**Point defects in crystals that contain oxygen: maximum atomic spin moment and substitution energy**

Below, 11 point defects in crystals that contain oxygen are compared by their maximum atomic spin moment and substitution energy. Every entry is a calculated result, obtained with LDA in Quantum ESPRESSO.

| crystal | crystal structure | defect | max. spin moment of an atom (μB) | substitution energy (eV) |
|---|---|---|---|---|
| Fe2SiO4 | spinel | B-doped, cell of 28 atoms | 3.4 | 1.39 |
| FeH2SO5 | C2/c | Cl-doped, cell of 36 atoms | 3.2 | 3.94 |
| VMnO4 | Cmmm | Pt-doped, cell of 24 atoms | 2.1 | 3.45 |
| TiO2 | Cmmm | V-doped, +3% biaxial strain in the (110) plane, cell of 24 atoms | 0.6 | 2.55 |
| Na4Br2O | I4/mmm | P-doped, cell of 35 atoms | 0.4 | 6.09 |
| Zn2GeSnO6 | R3 | Au-doped, cell of 40 atoms | 0.4 | 5.09 |
| Rb3TaO8 | I-42m | F-doped, cell of 24 atoms | 0.2 | -1.90 |
| NbAlO4 | Cmmm | F-doped, cell of 24 atoms | 0.2 | -0.20 |
| ScIn3O6 | R3 | Zn-doped, cell of 40 atoms | 0.1 | 2.68 |
| Li2NbBiO6 | R3 | Sn-doped, cell of 40 atoms | 0.1 | -0.79 |
| Si2N2O | Cmc2_1 | F-doped, cell of 30 atoms | 0.1 | 4.02 |

There is no discernible relation between the maximum atomic spin moment and the substitution energy in these data.